**Computed values of band gaps for crystals that contain bismuth**

The following table contains calculated band gaps for 10 crystals that contain bismuth. The calculations used rev-vdW-DF2 as implemented in Quantum ESPRESSO 7.5. The column of mean atomic mass depends only on the formula of each crystal, not on the calculations.

| crystal | mean atomic mass (u) | band gap (eV) |
|---|---|---|
| Cd2Bi2Te5 (P-3m1) | 142.31 | 0.00 |
| Ge2BiSbSe5 (R3m) | 96.76 | 0.00 |
| MoBiN3 (P4mm) | 69.39 | 0.00 |
| Ga2BiCl (P-6m2) | 95.97 | 0.00 |
| AlAuBi2Se5 (P3m1) | 115.20 | 0.00 |
| Bi4Te3Se3 (R3m) | 145.56 | 0.15 |
| Sn2BiSb3Te8 (Pm) | 130.89 | 0.17 |
| PbBi2Sb2Te7 (P3m1) | 146.82 | 0.21 |
| Bi4Te3O3 (R3m) | 126.67 | 0.34 |
| ScGeBi3S7 (P3m1) | 80.75 | 0.88 |

For these crystals, the mean atomic mass and the band gap appear unrelated.

It cannot be inferred from these calculations that all of the crystals are obtainable in practice, and some have so far been proposed only theoretically.